Calculated values of band gap, ionisation energy and electron affinity for films that contain sulfur

Calculations with HSE06@PBE in GPAW gave the band gap, ionisation energy and electron affinity of 13 films that contain sulfur, which are listed in the table. The calculations used structures relaxed beforehand with r2SCAN.

```
crystal	crystal structure	film	band gap (eV)	ionisation energy (eV)	electron affinity (eV)
SrSO3(010)	P2_1/m	10.5 Å	5.419	6.709	1.3
Li2S(11-20)	P6_3/mmc	3.9 Å	3.884	5.389	1.5
MgZnSeS(11-20)	P3m1	10.0 Å	3.491	6.675	3.2
Cd4TeSeS2(010)	Cm	4.3 Å	3.066	6.465	3.4
Zn2CdSeS2(100)	I-4m2	7.9 Å	2.814	6.533	3.7
BaMoS4(001)	I4_1/a	12.2 Å	2.232	6.362	4.1
CdPbSeS(11-20)	R3m	6.1 Å	2.210	5.459	3.2
ZnCdSeS(010)	Pmc2_1	21.1 Å	2.136	6.258	4.1
InTlS2(100)	I4/mcm	3.9 Å	2.133	6.212	4.1
BaZrS3(100)	Pnma	3.5 Å	1.947	5.411	3.5
Zn2BeTeS2(010)	Imm2	5.9 Å	1.749	5.389	3.6
Pb2SeS(100)	P4/nmm	6.4 Å	1.121	4.894	3.8
Pb4TeSeS2(100)	C2/m	21.1 Å	1.043	5.358	4.3
```

The electron affinity was largest for Pb4TeSeS2(100), with 4.3 eV, and smallest for SrSO3(010), with 1.3 eV. In general, the band gap was smaller where the electron affinity was larger. An exception appeared between BaMoS4(001) and BaZrS3(100). The electron affinity was 4.1 eV for BaMoS4(001) and 3.5 eV for BaZrS3(100), but the band gap was 2.232 eV and 1.947 eV, so the band gap of BaMoS4(001) was larger.